With PET-OMat-S in UPET 0.3.1, we calculate the mean nearest-neighbour distance and density of 12 crystals of space group Fd-3m that contain carbon and list them below. We obtain the mean atomic mass from the formula alone, not from the calculations.

| crystal | mean nearest-neighbour distance (Å) | mean atomic mass (u) | density (g/cm³) |
|---|---|---|---|
| Ta2C | 2.1829 | 124.6 | 14.7 |
| Hf2CN | 2.2914 | 95.7 | 13.1 |
| TiTaC2 | 2.2012 | 63.2 | 9.8 |
| ZrHfC2 | 2.3327 | 73.4 | 9.5 |
| Nb2CN | 2.2175 | 53.0 | 7.8 |
| Nb2C | 2.1950 | 65.9 | 7.6 |
| NbVC2 | 2.1485 | 42.0 | 6.8 |
| TiNbC2 | 2.2011 | 41.2 | 6.3 |
| V2C | 2.0128 | 38.0 | 5.6 |
| Ti2C | 2.1092 | 35.9 | 4.4 |
| Si2C | 2.0498 | 22.7 | 3.3 |
| CO2 | 1.3724 | 14.7 | 2.3 |

On the whole, the crystals with the higher density also have the larger mean nearest-neighbour distance. Ta2C and Nb2CN break the tendency. The density is higher for Ta2C (14.7 g/cm³, against 7.8 g/cm³), while the mean nearest-neighbour distance is smaller for Ta2C (2.1829 Å, against 2.2175 Å).